We calculated density of states near the Fermi level and Fermi velocity for 12 crystals that contain palladium with PBEsol in FLEUR MaX-R8.1, and the results are collected in the table below. The geometries were taken as relaxed with r2SCAN, a different method from the one used for these results. The average atomic mass needs no calculation of this kind, since the formula fixes it.

```
crystal    structure  mean atomic mass (u)  DOS within 0.2 eV of the Fermi level (states/eV per atom)  mean Fermi velocity (×10⁵ m/s)
Au2PdSn      Heusler                 154.8                                                       0.51                           6.771
InAu2Pd       P4/mmm                 153.8                                                       0.45                           6.763
InAgAuPd       F-43m                 131.5                                                       0.33                          11.372
AuPd3           Cmmm                 129.1                                                       1.54                           2.648
LaPd            Cmcm                 122.7                                                       0.77                           4.895
CdPd          P4/mmm                 109.4                                                       0.26                          10.098
InPd3     Cu3Au type                 108.5                                                       0.85                           3.423
NbPd2           Immm                 101.9                                                       0.63                           5.392
TiPd2           Immm                  86.9                                                       0.55                           3.785
MnGaPd2      Heusler                  84.4                                                       0.49                           6.371
PdSi          P4/nmm                  67.3                                                       0.25                           7.258
NiPdSi2         Pmm2                  55.3                                                       0.29                           6.198
```

For Fermi velocity, the range runs from 2.648 ×10⁵ m/s for AuPd3 up to 11.372 ×10⁵ m/s for InAgAuPd. In most cases a higher Fermi velocity goes along with a lower density of states near the Fermi level. Compare Au2PdSn with NiPdSi2: Au2PdSn has the higher Fermi velocity, 6.771 ×10⁵ m/s against 6.198 ×10⁵ m/s, and still its density of states near the Fermi level is higher, 0.51 states/eV per atom against 0.29 states/eV per atom.